Survey of crystals that contain silicon: longitudinal speed of sound and formation energy

Below are 18 crystals that contain silicon with their longitudinal speed of sound and formation energy. Every value comes from a PBE calculation in GPAW.

| crystal | structure | longitudinal speed of sound (km/s) | formation energy (eV/atom) |
|---|---|---|---|
| SiGeS4 | I-4 | 4.0 | -0.48 |
| HfNiSi | half-Heusler | 5.5 | -0.79 |
| Sc3AlSi | Pm-3m | 6.7 | -0.15 |
| SiSn3C4 | P-43m | 6.7 | 0.56 |
| Si5SnC6 | P31m | 10.1 | -0.05 |
| SiGe3Sn2 | Cm | 4.5 | 0.06 |
| SiO2 | P4_12_12 | 5.6 | -2.69 |
| ZrHfSi2 | P4/mmm | 5.1 | -0.64 |
| Si7Ge5 | P3m1 | 6.5 | 0.04 |
| SiSeS | I2_12_12_1 | 3.8 | -0.52 |
| Si5Sn | P3m1 | 6.7 | 0.11 |
| Si6GeSn | P-42m | 6.6 | 0.08 |
| Si2GeSnO8 | P2/m | 8.8 | -1.99 |
| Si3Ge | P3m1 | 7.2 | 0.03 |
| ZrTaSi2 | Pmmm | 5.4 | -0.37 |
| Fe3Si | Fm-3m | 6.8 | -0.30 |
| VWSi2Ge2 | Cmmm | 6.5 | -0.19 |
| SiGe2Sn | P-4m2 | 4.8 | 0.07 |

The highest longitudinal speed of sound belongs to Si5SnC6 (10.1 km/s), the lowest longitudinal speed of sound to SiSeS (3.8 km/s). Sorting by longitudinal speed of sound leaves the formation energy without a recognisable pattern.